We look at 8 crystals of four elements in this table. The minimum optical phonon frequency, maximum zone-centre phonon frequency without LO shift and mean nearest-neighbour distance were calculated with AM05, using SIESTA.

```
crystal,structure,min. optical phonon at Γ (cm⁻¹),"max. phonon at Γ, no LO shift (cm⁻¹)",mean nearest-neighbour distance (Å)
Mg2TaAlO6,Fm-3m,-303.3,958.1,2.027
Ba2LaNbO6,C2/m,62.5,756.5,2.178
CaSn2PbO6,P4/mmm,-213.4,800.4,2.205
ZnCdSn2O4,P4/mmm,-256.8,283.8,2.389
GaTlAsP,Pmm2,49.7,309.8,2.488
GaIn4As4P,I-4m2,44.9,308.9,2.584
MgZr2As3Cl,P4/mmm,44.4,270.2,2.635
KCaIBr2,Pmma,-42.4,215.9,2.978
```

In most cases a higher maximum zone-centre phonon frequency without LO shift goes with a smaller mean nearest-neighbour distance. The tendency does not always hold. For CaSn2PbO6 the maximum zone-centre phonon frequency without LO shift is 800.4 cm⁻¹, for Ba2LaNbO6 it is 756.5 cm⁻¹. The mean nearest-neighbour distance of CaSn2PbO6 is 2.205 Å, which is larger than the 2.178 Å of Ba2LaNbO6. Of all crystals here, KCaIBr2 has the largest mean nearest-neighbour distance: 2.978 Å. Mg2TaAlO6 has the smallest mean nearest-neighbour distance: 2.027 Å. In the phonon table, watch for negative numbers. Each one stands for an imaginary frequency. If any appear, the structure is not stable in this form.